For 7 crystals of space group R3m that contain oxygen, the band gaps given here were obtained from calculations with r2SCAN, performed in VASP 6.6.1. Structural relaxation preceded these calculations and was performed with PBEsol. The mean atomic mass requires no calculation of the crystal, since it is fixed by the chemical formula.

| crystal | mean atomic mass (u) | band gap (eV) |
|---|---|---|
| ZrHfPb2O6 | 78 | 3.51 |
| BaSr2Zr2Nb2O12 | 46 | 2.63 |
| CaZn3O4 | 38 | 1.47 |
| Zn3In2O6 | 47 | 1.03 |
| HfPbO2 | 104 | 0.00 |
| FeRuAs2O6 | 40 | 0.00 |
| BiFeO3 | 63 | 0.00 |

The mean atomic mass does not follow the band gap in any recognizable way across the crystals listed.